For 17 point defects in crystals that contain germanium, we report the distance to the site's neighbours and change in volume per atom as obtained from calculations with SevenNet-l3i5, run in SevenNet.

| crystal | crystal structure | defect | mean distance to neighbours (Å) | change in volume (%) |
|---|---|---|---|---|
| GeC | rock salt | B-doped, cell of 32 atoms | 2.2616 | 0.8 |
| Ge3N4 | P6_3/m | 8.33% Ni | 1.8456 | 0.3 |
| SiGe | C2/m | Co-doped, cell of 32 atoms | 2.2124 | −0.7 |
| Ni2SiGe | P2_1/m | 6.25% Co | 2.5254 | −0.2 |
| Si5GeN8 | I-4 | C-doped, cell of 28 atoms | 1.8068 | 1.1 |
| CaTiGeO5 | C2/c | Pb-doped, cell of 32 atoms | 2.0464 | 3.6 |
| Si2Ge3Sn | Cm | Al-doped, cell of 36 atoms | 2.5234 | 0.5 |
| PdPtSiGe | P2_1/m | 12.5% Cu | 2.7177 | −0.8 |
| NiIrGe | P4/nmm | 12.5% Co | 2.5922 | −0.1 |
| GeSn2C | Cm | Al-doped, cell of 36 atoms | 1.9831 | −1.7 |
| Ca2Ge | I4/mmm | K-doped, +1.5% biaxial strain in the (001) plane, cell of 24 atoms | 3.2776 | 0.7 |
| GeSn3O8 | Immm | As-doped, cell of 24 atoms | 2.0872 | 10.7 |
| Hf2Ge | I4/mcm | Zr-doped, cell of 24 atoms | 3.2249 | 0.2 |
| SiGe6 | R-3m | P-doped, cell of 42 atoms | 2.4166 | −0.4 |
| Si3Ge3N8 | P-6 | O-doped, cell of 28 atoms | 1.8280 | 0.0 |
| Si4GeSn2C5 | Cm | 12.5% B | 1.7189 | −3.0 |
| LaCrGe3 | P6_3/mmc | 16.7% Mn | 2.5782 | 0.5 |

Of all entries, K-doped Ca2Ge has the largest distance to the site's neighbours, at 3.2776 Å, while Si4GeSn2C5 with 12.5% B has the smallest distance to the site's neighbours, at 1.7189 Å. No clear trend connects the distance to the site's neighbours with the change in volume per atom here. Pb-doped CaTiGeO5 and As-doped GeSn3O8 have nearly the same distance to the site's neighbours, 2.0464 Å and 2.0872 Å, but clearly different changes in volume per atom, 3.6 % and 10.7 %.